Here we have 6 crystals of space group P4/nmm that contain silicon, and the table gives their lattice parameter c, volume per atom and density as we calculate them with r2SCAN+rVV10 in VASP.

```json
[
  {"crystal": "HfSiS", "c (Å)": 7.9736, "volume per atom (Å³)": 16.441, "density (g/cm³)": 8.0},
  {"crystal": "ZrSiTe", "c (Å)": 10.0557, "volume per atom (Å³)": 22.632, "density (g/cm³)": 6.0},
  {"crystal": "HfSiSe", "c (Å)": 8.3783, "volume per atom (Å³)": 17.957, "density (g/cm³)": 8.8},
  {"crystal": "SiSnTe", "c (Å)": 10.6644, "volume per atom (Å³)": 24.836, "density (g/cm³)": 6.1},
  {"crystal": "NaAlSi", "c (Å)": 7.2700, "volume per atom (Å³)": 20.288, "density (g/cm³)": 2.1},
  {"crystal": "HfSiTe", "c (Å)": 9.9846, "volume per atom (Å³)": 22.125, "density (g/cm³)": 8.4}
]
```

- When the volume per atom goes up, the lattice parameter c mostly goes up with it.
- Compare NaAlSi with HfSiS. With 20.288 Å³ against 16.441 Å³, NaAlSi has the larger volume per atom, yet its lattice parameter c of 7.2700 Å comes out smaller than the 7.9736 Å we find for HfSiS.
- The lattice parameter c increases all the way along this series, where only one element moves down its group: HfSiS 7.9736 Å, HfSiSe 8.3783 Å, HfSiTe 9.9846 Å.